**Computed effective electron mass and minimum direct gap for crystals that contain germanium**

The effective electron mass and minimum direct gap below are computed values. We got them with r2SCAN in the unnamed code, for 18 crystals that contain germanium. We didn't relax the structures in this step. They'd been relaxed with PBEsol before. One column doesn't come from the calculations: the mean atomic mass. You get that from the formula.

\begin{tabular}{lrrr}
\hline
crystal & mean atomic mass (u) & electron mass (mₑ) & minimum direct gap (eV) \\
\hline
GeSn2N4 (Pm) & 52.30 & 0.16 & 0.9 \\
Zn2GeO3 (Imm2) & 41.90 & 0.63 & 1.1 \\
Hf2CoCuGe2 (R3m) & 104.12 & 0.50 & 1.2 \\
Hf2GeN4 (Pm) & 69.38 & 0.42 & 1.7 \\
ZrHfGe2O6 (Pmm2) & 51.10 & 0.50 & 2.2 \\
MgCdGeSnO6 (R3) & 42.40 & 0.26 & 2.3 \\
ZrSiGe2O6 (Pmm2) & 36.06 & 0.38 & 2.7 \\
Ge3N4 (P31c) & 39.13 & 0.26 & 2.8 \\
Zr4GeO10 (R-3m) & 39.83 & 3.86 & 2.9 \\
HfSi3Ge2N8 (Pm) & 37.15 & 0.41 & 3.2 \\
In2SiGeO7 (Cm) & 40.21 & 0.32 & 3.2 \\
Si2GeSnO8 (Imm2) & 31.29 & 0.33 & 3.4 \\
Mg4Si2GeSnN8 (P1) & 28.55 & 0.31 & 3.4 \\
Ge3CO8 (C2) & 29.82 & 0.49 & 4.1 \\
Li4Zn2SiGeO8 (Pm) & 24.20 & 0.43 & 4.2 \\
HfGeO4 (C2/m) & 52.52 & 0.49 & 4.4 \\
SiGe3O8 (C2) & 31.16 & 0.50 & 4.5 \\
Li4Mg2SiGeO8 (Pm) & 19.07 & 0.48 & 5.0 \\
\hline
\end{tabular}

The minimum direct gap and the mean atomic mass mostly pull in opposite directions. The crystals with the larger minimum direct gap tend to have the lower mean atomic mass. The trend isn't perfect. Compare HfGeO4 with ZrSiGe2O6. Minimum direct gap: 4.4 eV and 2.7 eV. Mean atomic mass: 52.52 u and 36.06 u. So HfGeO4 has the larger minimum direct gap, but its mean atomic mass is higher. Mean minimum direct gap: 3.7 eV for the 8 crystals that contain silicon, 2.4 eV for the others. The minimum direct gap runs from 0.9 eV for GeSn2N4 up to 5.0 eV for Li4Mg2SiGeO8.